**Crystals that contain copper: shear modulus, elastic constant C12 and volume per atom**

The table lists the shear modulus, elastic constant C12 and volume per atom of 20 crystals that contain copper, calculated with MACE-MPA-0 in MACE.

| crystal | structure | shear modulus (GPa) | C12 (GPa) | volume per atom (Å³) |
|---|---|---|---|---|
| NiCuRu2 | P3m1 | 101 | 145.7 | 12.8 |
| Al3NiCu | P3m1 | 77 | 82.7 | 14.2 |
| Al4CoCuO8 | F-43m | 77 | 143.3 | 9.8 |
| Co2NiCu3 | P-3m1 | 65 | 117.7 | 11.4 |
| Lu2CuO4 | I4/mmm | 55 | 166.2 | 11.9 |
| Ta3Co2Cu | P4/mmm | 52 | 150.6 | 14.5 |
| SmCuBiO4 | I4mm | 48 | 131.7 | 14.0 |
| Cu6PtRh | P-6m2 | 48 | 139.9 | 12.8 |
| Cu5Mo | R-3c | 46 | 155.7 | 12.7 |
| Cr4InCuS8 | F-43m | 37 | 60.8 | 18.6 |
| Mn3Al5Cu3Hg | P4mm | 35 | 79.7 | 13.7 |
| Cu2AgPt | I-4m2 | 33 | 137.6 | 14.5 |
| Cu4GeP10 | R3m | 33 | 23.6 | 17.3 |
| FeCu3Sb2 | P4mm | 29 | 60.8 | 16.0 |
| MgGaCu2 | I-4m2 | 24 | 88.3 | 14.4 |
| CuAu7 | Fm-3m | 22 | 123.6 | 17.5 |
| Mn2ZnIn8Cu | P422 | 21 | 44.6 | 21.1 |
| InCuAg | I4mm | 16 | 77.7 | 17.4 |
| Tl2CuAgS4 | I-4 | 14 | 42.1 | 24.6 |
| CuAg2Bi | P3m1 | 7 | 54.0 | 20.8 |

Of all entries, Lu2CuO4 has the highest elastic constant C12 (166.2 GPa) and Cu4GeP10 the lowest (23.6 GPa). Across the table, the elastic constant C12 tends to be lower in crystals whose volume per atom is larger. Compare Ta3Co2Cu and Co2NiCu3: the volume per atom is 14.5 Å³ for Ta3Co2Cu and 11.4 Å³ for Co2NiCu3, while the elastic constant C12 is 150.6 GPa and 117.7 GPa. So the crystal with the larger volume per atom here has the higher elastic constant C12.